This table holds calculated gap between filled and empty levels and defect formation energy for 10 point defects in crystals that contain silicon. The method is PBEsol, and the program is VASP.

```
crystal,crystal structure,defect,gap between filled and empty levels (eV),defect formation energy (eV)
SiC,P3m1,"Si interstitial, cell of 41 atoms",0.000,9.010
Mg2SiSnN4,I-4,"Sn vacancy, cell of 31 atoms",0.209,7.686
Si5SnC6,P3m1,"Si vacancy (site 3 of 5), cell of 47 atoms",0.000,6.919
Si5Ge,Imm2,"Si vacancy (next to 4 Si), cell of 29 atoms",0.000,3.568
SiGeO4,Cmmm,"Ge-on-Si antisite, cell of 48 atoms",2.980,3.134
SiGe4,Imma,"Si vacancy, cell of 29 atoms",0.000,2.928
SiSnC2,P3m1,"C vacancy (next to 3 Si and 1 Sn), cell of 31 atoms",1.141,2.116
Si8Ge3Sn,P3m1,"Si vacancy (site 3 of 8), cell of 35 atoms",0.000,1.265
Si3Ge4Sn,Pmm2,"Sn-on-Ge antisite (next to 2 Si and 2 Sn), cell of 32 atoms",0.069,0.387
Si2GeSn,Pmm2,"Si-on-Ge antisite, cell of 32 atoms",0.028,0.095
```

In this table the defect formation energy and the gap between filled and empty levels show no clear relation. Defect energies refer to neutral defects, with atoms exchanged against the pure elements.